# Results for crystals that contain sulfur: mean nearest-neighbour distance, formation energy and density

Here we summarize AM05 calculations in Quantum ESPRESSO 7.5 of the mean nearest-neighbour distance, formation energy and density for 15 crystals that contain sulfur.

| crystal | mean nearest-neighbour distance (Å) | formation energy (eV/atom) | density (g/cm³) |
|---|---|---|---|
| Li8S3O (Pm-3m) | 2.2550 | -1.334 | 1.73 |
| Li8SO3 (Pm-3m) | 2.1031 | -1.553 | 1.90 |
| YPS4 (I-4) | 2.1700 | -0.856 | 3.00 |
| InPS4 (I-4) | 2.1286 | -0.344 | 3.01 |
| ZnBeS2 (P3m1) | 2.1597 | -0.830 | 3.43 |
| MgCdS2 (P3m1) | 2.4783 | -0.954 | 3.49 |
| MgHgS2 (P3m1) | 2.4877 | -0.723 | 4.95 |
| Sr2VReS6 (Fm-3m) | 2.5121 | -0.918 | 5.00 |
| SrCu2S2 (I4/mmm) | 2.5103 | -0.871 | 5.40 |
| Zn2Hg2SeS3 (P3m1) | 2.4314 | -0.393 | 6.33 |
| Cd2Hg2SeS3 (P3m1) | 2.5596 | -0.351 | 6.33 |
| ZnPbSeS (P4/mmm) | 2.7936 | -0.303 | 7.09 |
| CdPbSeS (P4/mmm) | 2.8768 | -0.432 | 7.37 |
| Cu2PbS2 (I4/mmm) | 2.5131 | -0.218 | 7.69 |
| TaMoCS (P3m1) | 2.2829 | -0.433 | 10.66 |

The density spans from 1.73 g/cm³ for Li8S3O to 10.66 g/cm³ for TaMoCS. There is a tendency for the density and the mean nearest-neighbour distance to rise together, so a higher density usually comes with a larger mean nearest-neighbour distance.

One exception is TaMoCS, with a density of 10.66 g/cm³ and a mean nearest-neighbour distance of 2.2829 Å, compared with Sr2VReS6, with a density of 5.00 g/cm³ and a mean nearest-neighbour distance of 2.5121 Å. Its density is higher, but its mean nearest-neighbour distance is smaller. A second exception is InPS4 against Li8S3O: InPS4 has the higher density (3.01 g/cm³ against 1.73 g/cm³), yet its mean nearest-neighbour distance of 2.1286 Å is smaller than the 2.2550 Å of Li8S3O. The 3 crystals that contain lead have a mean density of 7.38 g/cm³, and the others one of 4.60 g/cm³.